Computed effective electron mass, mean nearest-neighbour distance and effective hole mass across crystals that contain zinc

For 6 crystals that contain zinc, effective electron mass, mean nearest-neighbour distance and effective hole mass were computed with VASP at the r2SCAN+D4 level and are collected below.

```
crystal,structure,electron mass (mₑ),mean nearest-neighbour distance (Å),hole mass (mₑ)
ZnHgS2,P-4m2,0.11,2.3921,0.3
MgZn3Te4,P3m1,0.13,2.6538,0.3
MgZn3Se4,P3m1,0.14,2.4594,0.4
MgZn3S4,P3m1,0.21,2.3381,0.5
ZnSiN2,R3m,0.26,1.7707,0.7
MgZn3O4,Pmc2_1,0.25,1.9628,0.9
```

The largest mean nearest-neighbour distance in the table belongs to MgZn3Te4 (2.6538 Å), the smallest to ZnSiN2 (1.7707 Å). A larger mean nearest-neighbour distance mostly goes with a smaller effective hole mass, though not in every case. This does not hold for MgZn3Se4 and ZnHgS2: MgZn3Se4 has the larger mean nearest-neighbour distance (2.4594 Å against 2.3921 Å), but its effective hole mass is larger (0.4 mₑ against 0.3 mₑ). The series MgZn3S4 2.3381 Å, MgZn3Se4 2.4594 Å, MgZn3Te4 2.6538 Å shows mean nearest-neighbour distance growing with every step down the group.